The densities of states near the Fermi level tabulated here were calculated for 11 crystals that contain ruthenium. The calculations used rSCAN and were run in VASP 6.6.1. Structural relaxation was carried out separately, with PBE, before the present calculations were run. The mean atomic mass is not a calculated result but follows directly from the chemical formula.

```
crystal,DOS within 0.2 eV of the Fermi level (states/eV per atom),mean atomic mass (u)
Sc2AlRuO6 (R3),0.514,31.40
CaRuO3 (cubic perovskite),0.233,37.83
NbRuO4 (Cmmm),0.387,43.00
Al3NiRu (I4mm),0.302,48.14
LaRu2SbO6 (R3),0.627,55.88
LaRu3Si2 (P6/mmm),0.839,83.05
NbRu2 (cubic Laves),1.194,98.35
PtIr2RuSi4 (Pm),0.309,99.12
Ru2W (cubic Laves),1.271,128.66
Ta3NbRu4 (I4/mmm),0.814,130.00
TaRu (CsCl type),1.510,141.01
```

The density of states near the Fermi level and the mean atomic mass broadly rise together: entries whose density of states near the Fermi level is higher mostly have a mean atomic mass that is higher too. One departure from the trend involves Sc2AlRuO6 and Al3NiRu. The density of states near the Fermi level is 0.514 states/eV per atom for Sc2AlRuO6 and 0.302 states/eV per atom for Al3NiRu, whereas the mean atomic mass is 31.40 u and 48.14 u respectively, so the mean atomic mass of Sc2AlRuO6 is lower despite its higher density of states near the Fermi level. The 4 crystals that contain oxygen have a mean density of states near the Fermi level of 0.440 states/eV per atom, against 0.891 states/eV per atom for the rest.

Calculations of this kind do not show whether all of these crystals can be made, and some exist only on paper.